# Table of transverse speed of sound, longitudinal speed of sound and refractive index for crystals that contain zirconium

Below are the transverse speed of sound, longitudinal speed of sound and refractive index of 10 crystals that contain zirconium. The calculations used PBEsol as implemented in VASP 6.6.1.

| crystal | transverse speed of sound (km/s) | longitudinal speed of sound (km/s) | long-wavelength refractive index |
|---|---|---|---|
| ZrNbNO3 (P2_1) | 4.1 | 7.7 | 2.7 |
| ZrO2 (Pca2_1) | 4.2 | 7.6 | 2.4 |
| ZrGeO4 (P4/nbm) | 3.6 | 7.4 | 2.3 |
| ZrTiSi2N4O2 (P1) | 3.9 | 7.3 | 2.2 |
| Zr3Si3N8 (R3) | 3.9 | 7.3 | 2.7 |
| ZrNF (half-Heusler) | 3.5 | 7.2 | 2.6 |
| BaZrO3 (cubic perovskite) | 4.0 | 6.8 | 2.2 |
| Ba2ZrTiO6 (P4mm) | 3.9 | 6.7 | 2.3 |
| BaLa2ZrO6 (P2_1/c) | 2.7 | 5.0 | 2.2 |
| Cs2ZrBr6 (Fm-3m) | 1.2 | 2.1 | 1.9 |

The longitudinal speed of sound and the refractive index tend to rise together: a higher longitudinal speed of sound usually comes with a higher refractive index. ZrO2 and Zr3Si3N8 run counter to this tendency. The longitudinal speed of sound of ZrO2 (7.6 km/s) exceeds that of Zr3Si3N8 (7.3 km/s), whereas the refractive index of ZrO2 (2.4) is lower than that of Zr3Si3N8 (2.7). Also compare ZrGeO4 with ZrNF. Although the longitudinal speed of sound of ZrGeO4 is higher (7.4 km/s versus 7.2 km/s), its refractive index is lower (2.3 versus 2.6). The 4 crystals that contain nitrogen have a mean refractive index of 2.6, the others a mean of 2.2.

Whether all of these crystals can be made is not shown by such calculations. Some exist only on paper.